**Calculated minimum direct gap, mean nearest-neighbour distance and formation energy for crystals that contain gallium**

Below you'll find minimum direct gap, mean nearest-neighbour distance and formation energy for 12 crystals that contain gallium. These are calculated values (PBEsol, run in Quantum ESPRESSO).

```
crystal       structure  minimum direct gap (eV)  mean nearest-neighbour distance (Å)  formation energy (eV/atom)
YAl3Ga2N6          P3m1                    2.242                               1.9377                      -1.101
Al2GaIn4P7          R3m                    0.823                               2.4242                      -0.315
Al2Ga3Sb3As2       Imm2                    0.275                               2.5215                      -0.189
AlGa3P4           P-4m2                    1.485                               2.3570                      -0.449
ScGaN2           Pna2_1                    3.227                               1.9786                      -1.169
ZnGa2O4          spinel                    2.710                               1.9779                      -1.866
GaP                R-3m                    1.145                               2.2869                      -0.280
AlGa3AsP3          P3m1                    1.013                               2.3720                      -0.411
AlGaInP3           Imm2                    1.410                               2.3958                      -0.381
YAl2GaO6            R32                    2.690                               1.8989                      -2.848
Ga2CdO4          spinel                    1.815                               2.0315                      -1.719
GaInN2             Cmmm                    0.493                               2.1599                       0.038
```

There is a general tendency for the minimum direct gap to be smaller where the formation energy is higher, with some exceptions. It doesn't hold for ScGaN2 and YAl2GaO6. With -1.169 eV/atom against -2.848 eV/atom, ScGaN2 has the higher formation energy of the two, yet its minimum direct gap (3.227 eV) is larger than that of YAl2GaO6 (2.690 eV).